This table holds the elastic constant C11, elastic constant C12 and Poisson's ratio of 15 crystals of space group P6_3/mmc. The numbers come from PBEsol calculations run in the unnamed code.

| crystal | C11 (GPa) | C12 (GPa) | Poisson's ratio |
|---|---|---|---|
| RbGaTe2 | 44.7 | 32 | 0.3482 |
| NaLiS2 | 50.4 | 43 | 0.4025 |
| Sc2BiP | 90.8 | 76 | 0.3687 |
| Zr2GaC | 280.1 | 77 | 0.2243 |
| Hf3AlC2 | 356.9 | 80 | 0.1917 |
| GaInS3 | 111.4 | 82 | 0.3474 |
| C | 1216.8 | 107 | 0.0755 |
| Ta2Al3Ir | 335.5 | 113 | 0.2596 |
| Ti2In | 196.6 | 114 | 0.3000 |
| LiTaO2 | 478.5 | 119 | 0.2276 |
| MnNiSn | 214.9 | 140 | 0.3348 |
| MoB2 | 594.5 | 145 | 0.2046 |
| CdWN2 | 475.9 | 171 | 0.3376 |
| NbMoN2 | 623.4 | 190 | 0.2173 |
| TiRe2 | 381.8 | 246 | 0.3799 |

Compare the Poisson's ratio and elastic constant C11 columns. Mostly, where the Poisson's ratio is higher, the elastic constant C11 is lower. Take TiRe2 and Ti2In. The Poisson's ratio of TiRe2 is higher (0.3799 vs. 0.3000), but its elastic constant C11 is higher (381.8 GPa vs. 196.6 GPa). This goes against the trend. The Poisson's ratio is highest for NaLiS2 (0.4025) and lowest for C (0.0755). Split the table into two groups. The 3 crystals that contain carbon have a mean Poisson's ratio of 0.1638. The rest have a mean of 0.3107.